## Calculated ionisation energy and band gap for films that contain silicon

The table below lists ionisation energy and band gap for 17 films that contain silicon, all calculated with HSE06@PBE in GPAW. Structures came from an earlier relaxation with PBE.

```
crystal         crystal structure              film  ionisation energy (eV)  band gap (eV)
Y2Si2O7(110)                 C2/m            10.8 Å                   7.628           5.86
SiO2(001)                P4_12_12             8.9 Å                   9.507           5.48
Si3GeO8(010)                 Immm             9.1 Å                   9.161           4.80
Y2Si3N4O3(100)            P-42_1m             3.8 Å                   5.973           3.85
SiGeO4(010)                  Cmmm            15.5 Å                   9.059           3.84
ZnSiN2(010)                Pna2_1             6.3 Å                   7.058           3.67
SnSiO4(100)               P-42_1m             9.1 Å                   8.779           3.59
SiC(110)              zinc blende   9.3 Å, H-capped                   5.694           2.99
GeSiC2(110)                 I-42d  11.1 Å, H-capped                   5.366           2.95
SiGe4(100)                   C2/m   5.8 Å, H-capped                   5.396           2.34
Si2Ge3Sn(100)               I-4m2   4.1 Å, H-capped                   5.089           2.09
Si2Ge(001)                   C2/m  10.1 Å, H-capped                   5.274           1.94
CdSiAs2(110)                I-42d             4.2 Å                   5.732           1.63
SiGe2Sn(110)                I-42d   8.3 Å, H-capped                   4.888           1.58
Si3Pb2C5(100)                  C2            15.0 Å                   4.388           1.43
MgSiSb2(010)               Pna2_1             4.5 Å                   5.394           1.41
SiGe2(001)                   Cmcm  16.4 Å, H-capped                   4.548           0.82
```

Mostly, the crystals with a higher ionisation energy also show a larger band gap. An exception shows up with CdSiAs2(110), whose ionisation energy of 5.732 eV is higher than that of GeSiC2(110) (5.366 eV). Its band gap, 1.63 eV, is nonetheless smaller than the 2.95 eV of GeSiC2(110). SnSiO4(100) and Y2Si3N4O3(100) break the pattern as well. The ionisation energy of SnSiO4(100) is higher, at 8.779 eV compared with 5.973 eV, but its band gap (3.59 eV) is smaller than that of Y2Si3N4O3(100) (3.85 eV). Y2Si2O7(110) has the largest band gap here (5.86 eV), and SiGe2(001) the smallest (0.82 eV).